# Table of formation energy, volume per atom and density for crystals of space group P4/nmm

The formation energy, volume per atom and density in this table belong to 16 crystals of space group P4/nmm and result from calculations with PBEsol in GPAW.

| crystal | formation energy (eV/atom) | volume per atom (Å³) | density (g/cm³) |
|---|---|---|---|
| Cu2Sb | −0.0081 | 15.820 | 8.71 |
| MnAlSn | −0.0932 | 16.835 | 6.60 |
| NaGa2CdPd | −0.2498 | 20.600 | 6.15 |
| KZnBi | −0.2526 | 29.831 | 5.82 |
| BaGa2CdPd | −0.5306 | 22.440 | 7.33 |
| SrCaH4 | −0.5495 | 14.502 | 2.51 |
| RbCaAs | −0.8440 | 34.130 | 3.25 |
| LiZrSiAs | −0.8560 | 16.329 | 5.11 |
| MnPbAsF | −0.8656 | 18.243 | 8.10 |
| CsNaS | −1.1156 | 29.292 | 3.55 |
| LaSbTe | −1.2943 | 29.900 | 7.19 |
| ZrSiS | −1.3587 | 16.555 | 5.06 |
| BaHgAsF | −1.7483 | 22.757 | 7.88 |
| Ca2TeSe | −1.8158 | 28.379 | 4.19 |
| BaMnAsF | −1.8301 | 20.517 | 5.79 |
| KTiBiO4 | −2.1747 | 13.795 | 6.19 |

The density goes up and down with no clear dependence on the formation energy. The formation energy is highest for Cu2Sb, at −0.0081 eV/atom, and lowest for KTiBiO4, at −2.1747 eV/atom.

These calculations do not tell us whether all of these crystals can be made. Some of them exist only on paper.